**Mean nearest-neighbour distance and density for a set of crystals of space group P4/mmm that contain hydrogen**

The following table gives mean nearest-neighbour distance and density for each of 6 crystals of space group P4/mmm that contain hydrogen, as calculated at the PBEsol level in VASP.

| crystal | mean nearest-neighbour distance (Å) | density (g/cm³) |
|---|---|---|
| Ca2AsH | 2.525 | 3.042 |
| K2HCl | 3.029 | 1.713 |
| CaCdAsH | 2.436 | 4.864 |
| Sr2AsH | 2.691 | 4.082 |
| Mg2AsH | 2.276 | 3.214 |
| HfTeH2 | 2.130 | 6.295 |

The density and the mean nearest-neighbour distance tend to move in opposite directions: a higher density usually comes with a smaller mean nearest-neighbour distance. Not every pair follows the rule. For CaCdAsH the density is 4.864 g/cm³ and for Mg2AsH it is 3.214 g/cm³, yet the mean nearest-neighbour distance of CaCdAsH (2.436 Å) is larger than that of Mg2AsH (2.276 Å). For Mg2AsH 2.276 Å, Ca2AsH 2.525 Å, Sr2AsH 2.691 Å, where a single element is exchanged for heavier members of its group, each step raises the mean nearest-neighbour distance.